Calculated surface energy and mean nearest-neighbour distance of films that contain aluminium

We calculated the surface energy and mean nearest-neighbour distance of 12 films that contain aluminium with PET-OMAD-S, using UPET 0.3.1, and list them in the following table.

```
crystal	crystal structure	film	surface energy (J/m²)	mean nearest-neighbour distance (Å)
AlIn2P3(10-10)	P-3m1	9.9 Å	0.75	2.50
AlCu(11-20)	R-3m	5.5 Å	1.39	2.49
Sc3Al2N5(100)	C2/m	17.6 Å	2.98	2.05
AlAs(110)	zinc blende	12.2 Å	0.78	2.44
GaAl3As4(11-20)	P-3m1	5.6 Å	0.66	2.44
TiAl2(100)	Cmmm	7.8 Å	1.84	2.71
Al2Ga3SbAs4(010)	Imm2	6.2 Å	0.67	2.47
Al3BiAs2(100)	I-4m2	4.2 Å	0.55	2.46
TiAl2N3(010)	Pmmn	8.2 Å	1.47	2.01
Al2Cu(101)	I4/mcm	9.5 Å	1.23	2.49
VAl(11-20)	WC type	6.8 Å	2.07	2.54
ZrAl3(100)	I4/mmm	8.0 Å	1.71	2.80
```

Values of surface energy range from 0.55 J/m² for Al3BiAs2(100) to 2.98 J/m² for Sc3Al2N5(100). Compared across the table, surface energy and mean nearest-neighbour distance follow no evident pattern. Grouping the crystals by whether they contain arsenic gives a mean surface energy of 0.67 J/m² for the 4 that do and 1.68 J/m² for the others.